### Density and volume per atom of crystals that contain aluminium

The table lists the density and volume per atom of 7 crystals that contain aluminium, as calculated with PET-OMat-S+D3(BJ) in UPET 0.3.1. Mean atomic masses are taken from the formulas and are not results of the calculations. Whether every one of these crystals can actually be made is not shown by such calculations, and some are known only on paper.

```json
[
  {"crystal": "Al5As2P3", "structure": "R3m", "density (g/cm³)": 3.0, "mean atomic mass (u)": 37.8, "volume per atom (Å³)": 21.224},
  {"crystal": "Al3Ga2InN6", "structure": "P3m1", "density (g/cm³)": 5.0, "mean atomic mass (u)": 34.9, "volume per atom (Å³)": 11.602},
  {"crystal": "AlInSeS", "structure": "P3m1", "density (g/cm³)": 4.2, "mean atomic mass (u)": 63.2, "volume per atom (Å³)": 24.971},
  {"crystal": "Al5As2P3", "structure": "I-4m2", "density (g/cm³)": 3.0, "mean atomic mass (u)": 37.8, "volume per atom (Å³)": 21.220},
  {"crystal": "AlGa2As2N", "structure": "I-4m2", "density (g/cm³)": 4.9, "mean atomic mass (u)": 55.0, "volume per atom (Å³)": 18.488},
  {"crystal": "GaAlN2", "structure": "Cm", "density (g/cm³)": 4.7, "mean atomic mass (u)": 31.2, "volume per atom (Å³)": 10.951},
  {"crystal": "AlAuSe2", "structure": "Pmn2_1", "density (g/cm³)": 6.8, "mean atomic mass (u)": 95.5, "volume per atom (Å³)": 23.225}
]
```

Crystals with a higher mean atomic mass tend to have a larger volume per atom as well. An exception is found for AlGa2As2N and Al5As2P3 (R3m): the mean atomic mass of AlGa2As2N is higher (55.0 u against 37.8 u), yet its volume per atom is smaller (18.488 Å³ against 21.224 Å³).